Band gaps of crystals that contain cadmium

Using GPAW, I obtained the band gaps of 7 crystals that contain cadmium at the PBEsol level. These calculated values are listed in the table. The structures used here had been relaxed with PBE in advance. The mean atomic mass follows from the formula and does not depend on the calculations.

```
crystal	band gap (eV)	mean atomic mass (u)
MnCd3S4 (Amm2)	0.35	65.1
ZnCdSeS (I2_12_12_1)	0.89	72.2
CdAl2O4 (spinel)	2.55	32.9
CdPtAs2 (R3m)	0.00	114.3
CdSiO3 (R32)	1.48	37.7
Cd2AgAuBi2 (R3m)	0.00	157.9
MgZnCd2Se4 (I-4)	1.00	78.8
```

The mean atomic mass and the band gap broadly run against each other in this table. A higher mean atomic mass usually comes with a smaller band gap. I find a departure from this tendency in MgZnCd2Se4 and MnCd3S4. The mean atomic mass is 78.8 u for MgZnCd2Se4 and 65.1 u for MnCd3S4, so it is higher for MgZnCd2Se4, yet the band gap of MgZnCd2Se4, 1.00 eV, is larger than the 0.35 eV of MnCd3S4.